The table lists the maximum gap near the Fermi level and maximum atomic spin moment of 10 indium-doped crystals. All values were calculated with r2SCAN in VASP.

| crystal | crystal structure | defect | max. gap near the Fermi level (eV) | max. spin moment of an atom (μB) |
|---|---|---|---|---|
| WSnO5 | C2 | In-doped, cell of 28 atoms | 1.891 | 0.7 |
| LiTaO3 | R3c | In-doped, cell of 40 atoms | 3.498 | 0.5 |
| CaGe2O5 | P-1 | In-doped, cell of 32 atoms | 3.237 | 0.3 |
| SiGe3O8 | P2 | In-doped, cell of 24 atoms | 2.903 | 0.2 |
| Ge2N2O | Cmc2_1 | In-doped, cell of 40 atoms | 2.869 | 0.2 |
| Si3N4 | P31c | In-doped, cell of 28 atoms | 4.357 | 0.2 |
| KAlSiO4 | P6_3 | In-doped, cell of 42 atoms | 4.589 | 0.1 |
| TiSnS4 | I-4 | In-doped, cell of 30 atoms | 1.390 | 0.1 |
| MgCdSn2O6 | R3 | In-doped, cell of 40 atoms | 2.331 | 0.1 |
| SrSnB2O6 | R-3 | In-doped, cell of 40 atoms | 4.375 | 0.1 |

In-doped KAlSiO4 has the largest maximum gap near the Fermi level, at 4.589 eV, and In-doped TiSnS4 the smallest, at 1.390 eV. In this set, the maximum gap near the Fermi level does not follow the maximum atomic spin moment in any clear way. Crystals that contain silicon (3 of them) have a mean maximum gap near the Fermi level of 3.950 eV, compared with 2.799 eV for the others.